Distance to the site's neighbours and change in volume per atom of point defects in crystals that contain indium

Below are the distance to the site's neighbours and change in volume per atom of 8 point defects in crystals that contain indium. The values come from PBEsol calculations done in VASP 6.6.1, not from measurement.

```
crystal,crystal structure,defect,mean distance to neighbours (Å),change in volume (%)
In2SiGeO7,Cm,25% Mg,2.119,-1.4
GaInN2,R3m,14.3% Cd,2.187,0.1
Sr2In2O5,Ima2,"P-doped, cell of 36 atoms",2.484,2.7
GaIn3As4,R3m,"Al-doped, cell of 32 atoms",2.524,0.0
GaInSbAs,P3m1,"Ti-doped, cell of 36 atoms",2.623,0.6
In5AsP4,R3m,8.33% S,2.638,1.3
InS,Pnnm,25% Cd,2.700,-7.9
In7Bi,P-6m2,14.3% Pb,3.375,2.0
```

We see no clear connection between the change in volume per atom and the distance to the site's neighbours among these crystals. At the top of the range in distance to the site's neighbours sits In7Bi with 14.3% Pb with 3.375 Å, and at the bottom In2SiGeO7 with 25% Mg with 2.119 Å.